Table of densities of states near the Fermi level for crystals that contain bismuth

The table holds calculated densities of states near the Fermi level for 11 crystals that contain bismuth. The method was PBE, and the program was VASP 6.6.1. The mean atomic mass does not come from the calculations. It is found from the formula alone.

```
crystal      structure  mean atomic mass (u)  DOS within 0.2 eV of the Fermi level (states/eV per atom)
Al3Ga2BiAs4        R3m                  72.9                                                       0.05
AlGa2BiP4           Pm                  62.4                                                       0.09
SnPbBi2O6       P4/mmm                  84.0                                                       0.16
Cd2AgAuBi2         R3m                 157.9                                                       0.37
Zr3W3Bi2           R32                 155.4                                                       0.49
LaHf3Bi5         P-62m                 191.0                                                       0.53
YMgBiSb         P4/nmm                 111.0                                                       0.54
BiFeO3             R3c                  62.6                                                       0.60
SrSnBi2         I4/mmm                 156.1                                                       0.61
Ca4SnBi           P4mm                  81.3                                                       0.75
Zr6BiSb          P-6m2                 109.8                                                       1.20
```

In this table, knowing the density of states near the Fermi level does not tell us much about the mean atomic mass. Of all the crystals, Zr6BiSb has the highest density of states near the Fermi level. It is 1.20 states/eV per atom. At the other end stands Al3Ga2BiAs4, with 0.05 states/eV per atom.